# Maximum atomic spin moment and mean nearest-neighbour distance of films with (110) faces

Calculations with PBEsol in Quantum ESPRESSO 7.5 give the maximum atomic spin moment and mean nearest-neighbour distance of the 9 films with (110) faces listed in the table below.

| crystal | crystal structure | film | max. spin moment of an atom (μB) | mean nearest-neighbour distance (Å) |
|---|---|---|---|---|
| CoNiPt2(110) | Pmmm | 8.6 Å | 2.04 | 2.557 |
| FeNi(110) | P4/mmm | 5.2 Å | 2.95 | 2.444 |
| MnNi(110) | CsCl type | 6.1 Å | 3.52 | 2.433 |
| FeCoNi2(110) | Pmmm | 6.0 Å | 2.81 | 2.399 |
| Fe5Co2(110) | C2/m | 11.5 Å | 2.74 | 2.386 |
| MnFe2Ni3(110) | Pmmm | 4.0 Å | 3.48 | 2.369 |
| MnCoNi2(110) | F-43m | 4.0 Å | 3.52 | 2.354 |
| FeCo2Ni(110) | P4/mmm | 3.5 Å | 2.91 | 2.340 |
| TiVN2(110) | P4/mmm | 6.2 Å | 0.39 | 2.002 |

The largest mean nearest-neighbour distance in the table belongs to CoNiPt2(110) (2.557 Å), the smallest to TiVN2(110) (2.002 Å). One looks in vain here for a clear link between the maximum atomic spin moment and the mean nearest-neighbour distance.